# Calculated defect formation energy and maximum gap near the Fermi level for oxygen vacancies in crystals that contain oxygen

We report the defect formation energy and maximum gap near the Fermi level of 13 oxygen vacancies in crystals that contain oxygen. All values were computed with r2SCAN in VASP.

| crystal | crystal structure | defect | defect formation energy (eV) | max. gap near the Fermi level (eV) |
|---|---|---|---|---|
| Ta2O5 | Pbam | O vacancy (site 3 of 3), cell of 27 atoms | 6.53 | 2.27 |
| ScAl3O6 | Cm | O vacancy (next to 1 Al and 2 Sc), cell of 29 atoms | 6.90 | 2.06 |
| Na3InP2O8 | C2/m | O vacancy (site 1 of 3), cell of 41 atoms | 4.86 | 3.65 |
| BiSbO4 | Cmmm | O vacancy (2-fold site), cell of 23 atoms | 2.78 | 1.87 |
| ZnCdC2O6 | R-3 | O vacancy, cell of 39 atoms | 4.51 | 3.41 |
| K2TaNbO6 | Cm | O vacancy (site 2 of 4), cell of 29 atoms | 6.37 | 2.21 |
| Si3SnO8 | C2/m | O vacancy (next to 2 Si and 1 Sn), cell of 47 atoms | 5.10 | 3.90 |
| Mg2ZnO3 | P-3m1 | O vacancy (next to 3 Mg and 3 Zn), cell of 23 atoms | 5.85 | 2.43 |
| SrO | rock salt | O vacancy, cell of 31 atoms | 0.95 | 2.83 |
| MgO | wurtzite | O vacancy, cell of 35 atoms | 6.84 | 2.62 |
| Sc2GaInO6 | Cm | O vacancy (next to 2 Ga), cell of 29 atoms | 5.36 | 2.96 |
| Li3TaO4 | I-43m | O vacancy (next to 5 Li and 1 Ta), cell of 31 atoms | 7.18 | 3.38 |
| Mg5ZnO6 | P-6m2 | O vacancy (site 4 of 4), cell of 35 atoms | 5.08 | 2.77 |

The maximum gap near the Fermi level reaches its maximum of 3.90 eV for the O vacancy in Si3SnO8. Its minimum, 1.87 eV, belongs to the O vacancy in BiSbO4. In this set, the defect formation energy does not follow the maximum gap near the Fermi level in any clear way. Defect energies are for neutral defects. Atoms are exchanged with the pure elements.